This screening covers 8 chlorine-doped crystals. For each crystal, the distance to the site's neighbours, substitution energy and maximum gap near the Fermi level were computed at the r2SCAN+D3(BJ)-ATM level using the unnamed code.

```
crystal,crystal structure,defect,mean distance to neighbours (Å),substitution energy (eV),max. gap near the Fermi level (eV)
ZrSeS,P3m1,"Cl-doped, cell of 27 atoms",2.7136,-0.7,1.07
Bi2Se3,R-3m,"Cl-doped, cell of 35 atoms",3.1627,-0.2,0.58
Sb2TeSe2,R3m,"Cl-doped, cell of 35 atoms",3.1082,-0.2,0.54
KNbO3,P4mm,"Cl-doped, cell of 40 atoms",2.4571,3.0,2.09
Mg2ZnCdO4,P4/mmm,"Cl-doped, cell of 32 atoms",2.4367,4.5,0.92
BP,wurtzite,"Cl-doped, cell of 72 atoms",2.2470,4.9,0.46
ThO2,I4/mmm,"Cl-doped, −2% biaxial strain in the (001) plane, cell of 24 atoms",2.5710,7.5,4.43
AlN,wurtzite,"Cl-doped, cell of 72 atoms",2.3826,8.6,4.48
```

The substitution energy generally decreases with increasing distance to the site's neighbours. This holds for most, though not necessarily all, of the crystals. Cl-doped ThO2 and Cl-doped Mg2ZnCdO4 run against this trend. Cl-doped ThO2 has the larger distance to the site's neighbours (2.5710 Å against 2.4367 Å). Yet its substitution energy is higher, at 7.5 eV against 4.5 eV. The distance to the site's neighbours of Cl-doped Bi2Se3 is the largest in this set, at 3.1627 Å. At the other end, Cl-doped BP has a distance to the site's neighbours of 2.2470 Å. Of the crystals listed, 3 contain selenium. These have a mean distance to the site's neighbours of 2.9948 Å, compared with 2.4189 Å for the remainder. Defect energies are given for neutral defects. The reference for exchanged atoms is the pure elements.